Here are maximum shift of a host atom and outward shift of the neighbours for 10 point defects in crystals that contain carbon. The calculations used PET-OMat-S+D3(BJ) and were carried out in UPET.

<table>
<tr><th>crystal</th><th>crystal structure</th><th>defect</th><th>max. shift of a host atom (Å)</th><th>mean outward shift of neighbours (Å)</th></tr>
<tr><td>GeSiC2</td><td>P-4m2</td><td>Ge-on-Si antisite, cell of 32 atoms</td><td>0.1</td><td>0.073</td></tr>
<tr><td>Ga2CS</td><td>Cm</td><td>S-on-C antisite, +3.6% biaxial strain in the (10-10) plane, cell of 32 atoms</td><td>0.4</td><td>0.388</td></tr>
<tr><td>TiSiC2</td><td>P6_3mc</td><td>C vacancy (next to 3 Si and 1 Ti), cell of 31 atoms</td><td>0.3</td><td>-0.024</td></tr>
<tr><td>Ge2CO2</td><td>I-4m2</td><td>Ge-on-C antisite, cell of 25 atoms</td><td>0.3</td><td>0.331</td></tr>
<tr><td>Si5SnC6</td><td>Cm</td><td>C vacancy (site 5 of 6), cell of 23 atoms</td><td>0.1</td><td>0.054</td></tr>
<tr><td>Al2CS</td><td>R3m</td><td>Al vacancy (3-fold site), −2% biaxial strain in the (0001) plane, cell of 27 atoms</td><td>0.2</td><td>0.189</td></tr>
<tr><td>SiC</td><td>P6_3mc</td><td>C-on-Si antisite (site 1 of 3), cell of 48 atoms</td><td>0.2</td><td>-0.194</td></tr>
<tr><td>Si3PbC4</td><td>Pmm2</td><td>Pb vacancy, cell of 31 atoms</td><td>0.8</td><td>-0.233</td></tr>
<tr><td>AgCNO</td><td>Cmcm</td><td>O vacancy, cell of 31 atoms</td><td>1.3</td><td>0.002</td></tr>
<tr><td>LiC</td><td>Immm</td><td>Li vacancy, −1.2% biaxial strain in the (001) plane, cell of 31 atoms</td><td>0.2</td><td>0.080</td></tr>
</table>

Sorting by outward shift of the neighbours gives no clear order in maximum shift of a host atom. For the 5 crystals that contain silicon, the outward shift of the neighbours averages -0.065 Å. For all others it averages 0.198 Å.